**The minimum direct gaps of crystals of space group P-4m2**

The table below lists the minimum direct gaps of 12 crystals of space group P-4m2, as calculated with HSE06@PBE in GPAW. The crystal structures had been relaxed beforehand with another method, PBEsol. The mean atomic mass is not a result of the calculations. It follows directly from the chemical formula.

| crystal | minimum direct gap (eV) | mean atomic mass (u) |
|---|---|---|
| AlB3P4 | 1.32 | 22.9 |
| B2PN | 1.29 | 16.7 |
| Cs2Sr2Br3Cl3 | 5.96 | 78.7 |
| HfGeO4 | 2.62 | 52.5 |
| InAlSb2 | 1.21 | 96.3 |
| CdPbS2 | 1.95 | 95.9 |
| LuNbO4 | 4.49 | 55.3 |
| MgPbS2 | 2.44 | 73.9 |
| Mg3HgS4 | 2.86 | 50.2 |
| HfSiO4 | 4.10 | 45.1 |
| NbInO4 | 4.38 | 45.3 |
| AlGa2InP4 | 2.15 | 50.6 |

The minimum direct gap ranges from 1.21 eV for InAlSb2 to 5.96 eV for Cs2Sr2Br3Cl3. Ordering the crystals by mean atomic mass does not bring any evident order to their minimum direct gap. The mean minimum direct gap is 1.56 eV for the 3 crystals that contain aluminium and 3.34 eV for the rest of the table.